Calculated band gap, volume per atom and lattice parameter c for crystals of space group R3

Calculated with PBEsol+D3(BJ) in SIESTA: band gap, volume per atom and lattice parameter c of 9 crystals of space group R3.

```json
[
  {"crystal": "Al3GaO6", "band gap (eV)": 4.72, "volume per atom (Å³)": 8.802, "c (Å)": 13.0363},
  {"crystal": "Ga3InO6", "band gap (eV)": 2.01, "volume per atom (Å³)": 10.421, "c (Å)": 13.6149},
  {"crystal": "LiAgBi2O6", "band gap (eV)": 0.00, "volume per atom (Å³)": 12.947, "c (Å)": 14.3014},
  {"crystal": "AlGa2InS6", "band gap (eV)": 1.12, "volume per atom (Å³)": 18.540, "c (Å)": 16.6334},
  {"crystal": "Al3InO6", "band gap (eV)": 3.56, "volume per atom (Å³)": 9.395, "c (Å)": 13.2008},
  {"crystal": "LuAl3O6", "band gap (eV)": 4.98, "volume per atom (Å³)": 9.418, "c (Å)": 13.0754},
  {"crystal": "GaIn3O6", "band gap (eV)": 1.23, "volume per atom (Å³)": 11.936, "c (Å)": 14.1294},
  {"crystal": "KLiBi2O6", "band gap (eV)": 0.30, "volume per atom (Å³)": 13.700, "c (Å)": 14.3833},
  {"crystal": "NaLiBi2O6", "band gap (eV)": 0.59, "volume per atom (Å³)": 12.582, "c (Å)": 14.2686}
]
```

Mostly, the volume per atom is larger in crystals whose lattice parameter c is larger. Against the trend, Al3InO6 has a larger lattice parameter c than LuAl3O6, 13.2008 Å against 13.0754 Å, and a volume per atom that is smaller, 9.395 Å³ against 9.418 Å³. 18.540 Å³ for AlGa2InS6 is the largest volume per atom listed. The smallest is 8.802 Å³, for Al3GaO6.

Compared with measurement, PBEsol+D3(BJ) usually gives smaller band gaps.